Crystals of space group I-4m2: maximum zone-centre phonon frequency without LO shift, formation energy, volume per atom and minimum optical phonon frequency from calculation

All values of maximum zone-centre phonon frequency without LO shift, formation energy, volume per atom and minimum optical phonon frequency in this table come from PBEsol calculations performed with the unnamed plane-wave code on 9 crystals of space group I-4m2.

```
crystal   max. phonon at Γ, no LO shift (cm⁻¹)  formation energy (eV/atom)  volume per atom (Å³)  min. optical phonon at Γ (cm⁻¹)
AlGa4Sb5                                328.74                       -0.12                 28.66                            43.51
Si2Ge3Pb                                368.34                        0.17                 24.24                            40.92
SrZnAu5                                 180.68                       -0.41                 19.06                            29.39
InNiAu2                                 167.64                       -0.08                 16.08                            91.17
NbAl2Ru                                 360.68                       -0.35                 14.96                           139.21
ScNbO4                                  654.11                       -3.13                 13.01                           -43.05
TiAlN                                   665.30                       -0.87                 11.68                           144.94
TaWO4                                   625.19                       -2.27                 11.12                           120.17
Ti4CN2                                  676.44                       -1.44                 10.78                           233.43
```

Of all entries, Ti4CN2 has the smallest volume per atom at 10.78 Å³, whereas AlGa4Sb5 reaches 28.66 Å³, the largest volume per atom listed. Crystals with a higher formation energy tend to have a larger volume per atom as well. One deviation concerns Ti4CN2 and ScNbO4, where the formation energy is higher for Ti4CN2 (-1.44 eV/atom, compared with -3.13 eV/atom for ScNbO4) but the volume per atom of Ti4CN2 (10.78 Å³) is smaller than that of ScNbO4 (13.01 Å³). A negative frequency in the phonon table stands for an imaginary mode. Where one occurs, the structure is not stable in the form considered.